Computed Young's modulus, bulk modulus, maximum zone-centre phonon frequency without LO shift and mean nearest-neighbour distance for crystals that contain silicon

The table below lists the calculated Young's modulus, bulk modulus, maximum zone-centre phonon frequency without LO shift and mean nearest-neighbour distance of 12 crystals that contain silicon. All values were obtained with PBEsol in the unnamed plane-wave code.

| crystal | structure | Young's modulus (GPa) | bulk modulus (GPa) | max. phonon at Γ, no LO shift (cm⁻¹) | mean nearest-neighbour distance (Å) |
|---|---|---|---|---|---|
| Ca3SiSe | Imma | 34.9 | 35.9 | 285.52 | 2.824 |
| SrSi2 | R-3m | 104.2 | 60.3 | 402.08 | 2.696 |
| Ag2HgSiTe4 | I-42m | 39.7 | 48.4 | 339.24 | 2.628 |
| ScPdSi | P-62m | 186.6 | 145.2 | 357.30 | 2.588 |
| ZnAg2SiSe4 | I-4 | 47.9 | 61.7 | 384.55 | 2.394 |
| Si7Ge4Sn | Cm | 125.2 | 78.7 | 478.60 | 2.386 |
| Zn2SiSnP4 | I-4 | 117.0 | 81.7 | 455.58 | 2.317 |
| Sr2SiGeO6 | Fm-3m | 344.5 | 199.3 | 810.71 | 1.988 |
| TaMo2SiC4 | P3m1 | 158.9 | 219.4 | 743.21 | 1.987 |
| WSiGe2O8 | Cmm2 | 318.7 | 192.3 | 819.27 | 1.852 |
| HfSi5N8 | R-3m | 460.3 | 266.2 | 932.56 | 1.843 |
| SnSiO4 | P-3m1 | 68.8 | 102.4 | 1117.58 | 1.731 |

There is a broad tendency for the mean nearest-neighbour distance to be smaller in crystals whose maximum zone-centre phonon frequency without LO shift is higher. Compare SrSi2 with ScPdSi. The maximum zone-centre phonon frequency without LO shift is higher for SrSi2 (402.08 cm⁻¹ against 357.30 cm⁻¹), but the mean nearest-neighbour distance of SrSi2 is larger (2.696 Å against 2.588 Å).